**Table of elastic constant C11, formation energy, shear modulus and bulk modulus for crystals that contain aluminium**

The table below lists the elastic constant C11, formation energy, shear modulus and bulk modulus of 8 crystals that contain aluminium, which I calculated with PET-OMAD-S+D3(BJ) in UPET 0.3.1.

```
crystal    structure  C11 (GPa)  formation energy (eV/atom)  shear modulus (GPa)  bulk modulus (GPa)
YAl2GaN4       P-42m        210                      -1.190                   44               169.4
ScAl2InN4      P-42m        227                      -1.168                   71               171.3
Al5As2P3         R3m        143                      -0.444                   39                81.0
AlGa3P4        P-43m        124                      -0.408                   45                84.9
Al4SbAs3       P-43m         96                      -0.255                   34                66.8
Al7Sb2As5        R3m        113                      -0.239                   32                65.6
AlB3P4         P-43m        228                      -0.221                   89               137.3
GaAlSb2        I-42d         79                      -0.046                   28                54.8
```

I obtain the highest elastic constant C11 for AlB3P4, with 228 GPa, and the lowest for GaAlSb2, with 79 GPa. As a rule, though with some exceptions, I find a higher elastic constant C11 for crystals whose shear modulus is higher. The tendency does not hold for AlGa3P4 and YAl2GaN4. The shear modulus of AlGa3P4 is higher (45 GPa, against 44 GPa for YAl2GaN4). Its elastic constant C11 is lower (124 GPa, against 210 GPa). Averaged over the 3 crystals that contain antimony, the elastic constant C11 is 96 GPa. For the remaining crystals, the mean is 186 GPa.